The band gaps of crystals that contain oxygen

The table below lists the band gaps of 14 crystals that contain oxygen, as calculated with r2SCAN+rVV10 in VASP. The structures used here had previously been relaxed with PBEsol. Unlike the other columns, the mean atomic mass was taken from the formula rather than calculated.

| crystal | structure | mean atomic mass (u) | band gap (eV) |
|---|---|---|---|
| ZrHfSnPb3O9 | P3m1 | 76.93 | 3.478 |
| LiNbBi2O6 | Pm | 61.38 | 2.772 |
| ZrHfO4 | R-3m | 55.62 | 4.024 |
| IrWMoO9 | P4mm | 51.33 | 0.000 |
| BaSrMo2O6 | Fm-3m | 51.28 | 0.000 |
| Ba3Mn2O8 | R-3m | 49.99 | 1.600 |
| YScTaNbO8 | P2 | 44.64 | 4.111 |
| ZrMoO4 | P2_1 | 41.86 | 0.000 |
| Y2AsPO8 | I-42d | 34.31 | 4.873 |
| ZrTiO4 | P-4m2 | 33.85 | 2.824 |
| MgZn2O3 | I-4m2 | 33.84 | 1.897 |
| CdH2O2 | Cm | 29.28 | 2.143 |
| K3NbO8 | I-42m | 28.18 | 3.278 |
| Si3CO8 | P-4 | 18.69 | 6.893 |

For LiNbBi2O6 and ZrTiO4, the band gap was close (2.772 eV and 2.824 eV), whereas the mean atomic mass was not: 61.38 u for LiNbBi2O6 and 33.85 u for ZrTiO4. The band gap and the mean atomic mass did not appear to be related in any clear way for these crystals. For the 3 crystals in the table that contain molybdenum, the band gap averaged 0.000 eV. The remaining crystals averaged 3.445 eV.